For 13 crystals that contain chlorine, the elastic constant C12 and elastic constant C13 were calculated with PBEsol using GPAW 26.7.0, and the results are given below.

\begin{tabular}{lrrr}
\hline
crystal & structure & C12 (GPa) & C13 (GPa) \\
\hline
CuAgCl2 & P-4m2 & 37.8 & 50.78 \\
PbClF & P4/nmm & 47.3 & 45.64 \\
LiAgCl2 & P4/mmm & 42.8 & 35.26 \\
Sr2PCl & R-3m & 21.9 & 21.00 \\
Ca2SbCl & P3m1 & 20.4 & 20.30 \\
MgCl2 & P6\_3/mmc & 38.0 & 13.44 \\
RbAgCl2 & P4/mmm & 32.0 & 12.23 \\
LiInTl2Cl6 & P4/mmm & 14.2 & 11.78 \\
Cs2LiInCl6 & P4/mmm & 14.5 & 10.19 \\
Cs4MnAs2Cl12 & R-3m & 9.8 & 9.15 \\
CsSnBrCl2 & P4/mmm & 10.4 & 8.20 \\
CsCuICl & P4/mmm & 12.2 & 5.91 \\
Cs5Br4Cl & I4/m & 7.8 & 4.02 \\
\hline
\end{tabular}

PbClF had the highest elastic constant C12 in the table (47.3 GPa), and Cs5Br4Cl had the lowest elastic constant C12 (7.8 GPa). Crystals with a higher elastic constant C12 mostly had a higher elastic constant C13 as well. One exception was LiAgCl2: its elastic constant C12 was higher than that of CuAgCl2 (42.8 GPa against 37.8 GPa), yet its elastic constant C13 was lower (35.26 GPa against 50.78 GPa). Another exception was found for MgCl2 and Sr2PCl. The elastic constant C12 of MgCl2, 38.0 GPa, was higher than that of Sr2PCl, 21.9 GPa, but the elastic constant C13 of MgCl2, 13.44 GPa, was lower than that of Sr2PCl, 21.00 GPa.